The table lists formation energy, volume per atom and density for 13 crystals of space group Pm that contain gold. All values were calculated with PBEsol in VASP 6.6.1.

| crystal | formation energy (eV/atom) | volume per atom (Å³) | density (g/cm³) |
|---|---|---|---|
| RbAuH2S2 | -0.36 | 21.19 | 4.6 |
| In5Ag2Au3 | -0.11 | 20.97 | 10.9 |
| KAuH2S2 | -0.36 | 19.08 | 4.4 |
| InAg7AuPb | 0.08 | 18.62 | 11.4 |
| Mg5Zn5Au2 | -0.03 | 17.80 | 6.5 |
| InAg9AuSn | -0.04 | 17.51 | 11.1 |
| AgAuPdSn | -0.24 | 17.34 | 12.7 |
| NaAuH2S2 | -0.33 | 16.68 | 4.7 |
| In2AgAu2Pd5 | -0.15 | 16.47 | 12.7 |
| NiAu2PdSi4 | -0.24 | 14.93 | 9.3 |
| CoNi2AuSi4 | -0.43 | 12.80 | 7.9 |
| LiAuH2O2 | -0.78 | 10.11 | 6.5 |
| AlAuRu3B7 | -0.05 | 10.05 | 8.3 |

The volume per atom ranges from 10.05 Å³ for AlAuRu3B7 to 21.19 Å³ for RbAuH2S2. No clear link between volume per atom and formation energy appears here. LiAuH2O2 and AlAuRu3B7 have nearly the same volume per atom, 10.11 Å³ and 10.05 Å³. Their formation energy differs clearly: -0.78 eV/atom against -0.05 eV/atom.